Here we collect 11 crystals of space group F-43m. For each one the table gives the bulk modulus and elastic constant C11, calculated with PET-OMat-S using UPET 0.3.1.

| crystal | bulk modulus (GPa) | C11 (GPa) |
|---|---|---|
| Li2InNi | 56.8 | 73.13 |
| LiMgCdPd | 64.6 | 73.82 |
| LaLuFe4 | 75.7 | 114.67 |
| LaGdCo4 | 94.3 | 104.71 |
| ZnFeCo4S8 | 96.9 | 145.45 |
| LaGdPd4 | 111.8 | 143.58 |
| AlCu2Ag | 116.4 | 119.89 |
| MnZnBe4 | 133.3 | 226.33 |
| MnCoNi2 | 161.9 | 169.98 |
| AlCoNiIr | 200.1 | 213.62 |
| TaReW2 | 283.5 | 483.81 |

Among these crystals, TaReW2 has the highest bulk modulus (283.5 GPa) and Li2InNi the lowest (56.8 GPa). If you compare pairs of crystals, the one with the higher elastic constant C11 mostly also has the higher bulk modulus. Not every pair follows this. For ZnFeCo4S8 the elastic constant C11 is 145.45 GPa and the bulk modulus is 96.9 GPa. For AlCu2Ag they are 119.89 GPa and 116.4 GPa. So the higher elastic constant C11 here comes with the lower bulk modulus.